**A table of band gap, volume per atom and density for crystals that contain oxygen**

The table below lists the band gap, volume per atom and density of 8 crystals that contain oxygen, calculated with vdW-DF3-opt2 in Quantum ESPRESSO. You can get the mean atomic mass from the formula alone, without any calculation of the crystal.

| crystal | structure | band gap (eV) | volume per atom (Å³) | density (g/cm³) | mean atomic mass (u) |
|---|---|---|---|---|---|
| CaMoO4 | I4_1/a | 3.30 | 12.9 | 4.3 | 33.3 |
| NaIO3 | P6_3 | 3.41 | 16.0 | 4.1 | 39.6 |
| ZrO2 | Pca2_1 | 3.84 | 11.4 | 6.0 | 41.1 |
| NbO2 | I4_1/a | 0.43 | 11.8 | 5.9 | 41.6 |
| NbO2 | Pbca | 0.00 | 10.8 | 6.4 | 41.6 |
| RuO2 | rutile | 0.00 | 10.5 | 7.0 | 44.4 |
| Zn3CdO4 | Pm-3m | 0.00 | 10.9 | 7.1 | 46.6 |
| WO3 | P4/nmm | 0.60 | 14.0 | 6.9 | 58.0 |

- With 6.0 g/cm³ and 5.9 g/cm³, ZrO2 and NbO2 (I4_1/a) are close in density, yet their band gap is quite different, 3.84 eV and 0.43 eV.
- Compare the density and band gap columns: a higher density tends to go with a smaller band gap.
- An exception is ZrO2: its density is higher than that of CaMoO4 (6.0 g/cm³ against 4.3 g/cm³), yet its band gap is larger (3.84 eV against 3.30 eV).